**Crystals that contain oxygen: calculated minimum direct gap and formation energy**

The table lists the minimum direct gap and formation energy of 20 crystals that contain oxygen, as calculated with PBE in VASP. The column of mean atomic mass requires no calculation, as it is determined by the formula.

```json
[
  {"crystal": "KLiTa2O6", "structure": "R3", "minimum direct gap (eV)": 2.709, "mean atomic mass (u)": 50.4, "formation energy (eV/atom)": -2.6532},
  {"crystal": "VGaO4", "structure": "I-4m2", "minimum direct gap (eV)": 0.839, "mean atomic mass (u)": 30.8, "formation energy (eV/atom)": -1.9958},
  {"crystal": "NaAlMo2O8", "structure": "P2", "minimum direct gap (eV)": 2.393, "mean atomic mass (u)": 30.8, "formation energy (eV/atom)": -2.1675},
  {"crystal": "HfSnO4", "structure": "P2_12_12", "minimum direct gap (eV)": 2.812, "mean atomic mass (u)": 60.2, "formation energy (eV/atom)": -2.5751},
  {"crystal": "HfSnO4", "structure": "Pnc2", "minimum direct gap (eV)": 2.794, "mean atomic mass (u)": 60.2, "formation energy (eV/atom)": -2.5759},
  {"crystal": "SrLi8CdB4O12", "structure": "P2/m", "minimum direct gap (eV)": 3.573, "mean atomic mass (u)": 18.9, "formation energy (eV/atom)": -2.2927},
  {"crystal": "Sr2TaAlO6", "structure": "P4/mmm", "minimum direct gap (eV)": 1.708, "mean atomic mass (u)": 47.9, "formation energy (eV/atom)": -3.0307},
  {"crystal": "Na2PtO6", "structure": "R-3", "minimum direct gap (eV)": 1.269, "mean atomic mass (u)": 37.5, "formation energy (eV/atom)": -0.6216},
  {"crystal": "V2Cu2O7", "structure": "C2/m", "minimum direct gap (eV)": 0.800, "mean atomic mass (u)": 31.0, "formation energy (eV/atom)": -1.7141},
  {"crystal": "SrTiSnPbO6", "structure": "R3m", "minimum direct gap (eV)": 2.913, "mean atomic mass (u)": 55.7, "formation energy (eV/atom)": -2.2541},
  {"crystal": "K2MgSnO4", "structure": "F-43m", "minimum direct gap (eV)": 1.778, "mean atomic mass (u)": 35.7, "formation energy (eV/atom)": -1.6670},
  {"crystal": "Mg2ZnCdO4", "structure": "Amm2", "minimum direct gap (eV)": 1.538, "mean atomic mass (u)": 36.3, "formation energy (eV/atom)": -1.8968},
  {"crystal": "Zr2N2O", "structure": "C2/m", "minimum direct gap (eV)": 2.081, "mean atomic mass (u)": 45.3, "formation energy (eV/atom)": -2.0964},
  {"crystal": "SrZrO3", "structure": "P4mm", "minimum direct gap (eV)": 3.685, "mean atomic mass (u)": 45.4, "formation energy (eV/atom)": -3.2776},
  {"crystal": "SrPbBi4O8", "structure": "Amm2", "minimum direct gap (eV)": 1.430, "mean atomic mass (u)": 89.9, "formation energy (eV/atom)": -1.3657},
  {"crystal": "LuAlO3", "structure": "P-3m1", "minimum direct gap (eV)": 2.954, "mean atomic mass (u)": 50.0, "formation energy (eV/atom)": -2.9533},
  {"crystal": "BaSrAg4O4", "structure": "C2", "minimum direct gap (eV)": 1.583, "mean atomic mass (u)": 72.0, "formation energy (eV/atom)": -1.1576},
  {"crystal": "Li2HfMoO6", "structure": "R3", "minimum direct gap (eV)": 2.570, "mean atomic mass (u)": 38.4, "formation energy (eV/atom)": -2.5198},
  {"crystal": "Zr3HfO8", "structure": "P-42m", "minimum direct gap (eV)": 4.214, "mean atomic mass (u)": 48.3, "formation energy (eV/atom)": -3.4451},
  {"crystal": "Ta2NbBiO10", "structure": "Amm2", "minimum direct gap (eV)": 1.180, "mean atomic mass (u)": 58.8, "formation energy (eV/atom)": -2.1913}
]
```

The largest minimum direct gap in the table belongs to Zr3HfO8, at 4.214 eV, and the smallest to V2Cu2O7, at 0.800 eV. Crystals with a larger minimum direct gap tend to have a lower formation energy. The tendency does not hold for every pair. For SrTiSnPbO6, the minimum direct gap is larger than for Sr2TaAlO6 (2.913 eV and 1.708 eV), but the formation energy is higher (-2.2541 eV/atom and -3.0307 eV/atom). The 3 crystals that contain zirconium have a mean minimum direct gap of 3.327 eV, while the others have a mean of 2.050 eV.